Using the unnamed code and HSE06, we determined the minimum direct gaps of 6 crystals that contain arsenic. The table summarizes these results. The crystal structures had been relaxed with rVV10 before these calculations. Values of the mean atomic mass were taken from the formula of each crystal rather than from the calculations.

```
crystal             minimum direct gap (eV)  mean atomic mass (u)
PbAs2Te2Se2 (R-3m)                    0.552                   110
PbAs2Te2S2 (R-3m)                     0.772                    97
PbAs2Te2O2 (R-3m)                     1.030                    92
YPbAsI2 (P-6m2)                       1.318                   125
ScPbAsI2 (P-6m2)                      1.367                   116
LuPbAsI2 (P-6m2)                      1.371                   142
```

The extremes of the minimum direct gap were 1.371 eV for LuPbAsI2 and 0.552 eV for PbAs2Te2Se2. Across the table, the minimum direct gap and the mean atomic mass mostly increased together. The comparison of PbAs2Te2O2 with PbAs2Te2Se2 ran counter to this: a minimum direct gap of 1.030 eV against 0.552 eV came with a mean atomic mass of 92 u against 110 u, so the mean atomic mass of PbAs2Te2O2 was lower. The minimum direct gap decreased monotonically down the group in the series PbAs2Te2O2 1.030 eV, PbAs2Te2S2 0.772 eV, PbAs2Te2Se2 0.552 eV. The crystals ScPbAsI2 and LuPbAsI2 had nearly the same minimum direct gap (1.367 eV and 1.371 eV) but clearly different values of mean atomic mass (116 u and 142 u).